This table holds calculated band gaps for 9 crystals that contain zinc. The method is PBEsol+D3, and the program is GPAW. Before these calculations, each structure was relaxed with PBEsol. The column of mean atomic mass follows directly from each formula.

<table>
<tr><th>crystal</th><th>mean atomic mass (u)</th><th>band gap (eV)</th></tr>
<tr><td>ZnHg5Te6 (P1)</td><td>153</td><td>0.36</td></tr>
<tr><td>MgZnHgTe3 (Imm2)</td><td>112</td><td>0.69</td></tr>
<tr><td>Zn2TeSe (P-4m2)</td><td>84</td><td>0.97</td></tr>
<tr><td>Zn2TeS (R3m)</td><td>73</td><td>0.27</td></tr>
<tr><td>Zn2Cd2TeS3 (P3m1)</td><td>72</td><td>0.00</td></tr>
<tr><td>ZnSnP2 (I-42d)</td><td>62</td><td>0.81</td></tr>
<tr><td>CaZn3O4 (P3m1)</td><td>38</td><td>1.03</td></tr>
<tr><td>Mg2ZnCdO4 (Pm)</td><td>36</td><td>1.16</td></tr>
<tr><td>MgZnAl4O8 (F-43m)</td><td>23</td><td>4.37</td></tr>
</table>

By and large, the crystals with the higher mean atomic mass are those with the smaller band gap. MgZnHgTe3 and Zn2Cd2TeS3 break the pattern. The mean atomic mass of MgZnHgTe3 is higher (112 u against 72 u), but its band gap is larger (0.69 eV against 0.00 eV). Mean band gap: 2.19 eV for the 3 crystals that contain oxygen, 0.52 eV for the rest. Of all entries, MgZnAl4O8 has the largest band gap (4.37 eV) and Zn2Cd2TeS3 the smallest (0.00 eV).